### Computed effective hole mass and band gap for crystals that contain magnesium

The table below lists the effective hole mass and band gap of 6 crystals that contain magnesium, calculated at the TASK level with GPAW. The crystal structures used in these calculations had previously been relaxed at the PBEsol level.

| crystal | hole mass (mₑ) | band gap (eV) |
|---|---|---|
| Mg2Cd2TeSe3 (P3m1) | 0.6 | 2.53 |
| MgS (rock salt) | 0.6 | 5.13 |
| MgZnSe2 (R3m) | 0.5 | 3.30 |
| MgZn2Se3 (P3m1) | 0.4 | 3.18 |
| MgZnCd2Te4 (Cm) | 0.4 | 2.44 |
| MgHg2Te2S (Imm2) | 0.2 | 0.86 |

Of all entries, MgS shows the largest band gap, 5.13 eV, and MgHg2Te2S the smallest, 0.86 eV. A larger band gap is mostly found in crystals whose effective hole mass is also larger.

Not all pairs follow the trend. For Mg2Cd2TeSe3, the effective hole mass is larger than for MgZnSe2 (0.6 mₑ against 0.5 mₑ), while the band gap of Mg2Cd2TeSe3 (2.53 eV) is smaller than that of MgZnSe2 (3.30 eV). A mean band gap of 1.94 eV is found for the 3 crystals that contain tellurium, against 3.87 eV for the remaining crystals.